The following table covers 6 crystals that contain mercury. Their effective hole mass and effective electron mass are not measured values but results of PBEsol+D3(BJ) calculations that I carried out with GPAW. The geometry of each crystal comes from a prior relaxation with PBE+D3(BJ). The mean atomic mass follows directly from the formula and does not depend on the calculations.

```
crystal   structure  hole mass (mₑ)  mean atomic mass (u)  electron mass (mₑ)
CdHg3Br8      P-42m             0.7                   113               0.287
CdHg3Cl8      P-42m             0.9                    83               0.326
CdHg3I8       P-42m             0.5                   144               0.197
MgHgI4       P2_1/m             0.7                   122               0.294
Hg3TeS2          C2             0.8                   132               0.480
Cd2HgCl6       C2/m             1.5                    71               0.417
```

The table shows a general trend of larger effective electron masses in crystals with larger effective hole masses. The tendency does not hold for CdHg3Cl8 and Hg3TeS2. The effective hole mass is 0.9 mₑ for CdHg3Cl8 and 0.8 mₑ for Hg3TeS2, so it is larger for CdHg3Cl8, whereas the effective electron mass of CdHg3Cl8 (0.326 mₑ) is smaller than that of Hg3TeS2 (0.480 mₑ). Among these crystals, the effective electron mass reaches its maximum of 0.480 mₑ for Hg3TeS2 and its minimum of 0.197 mₑ for CdHg3I8.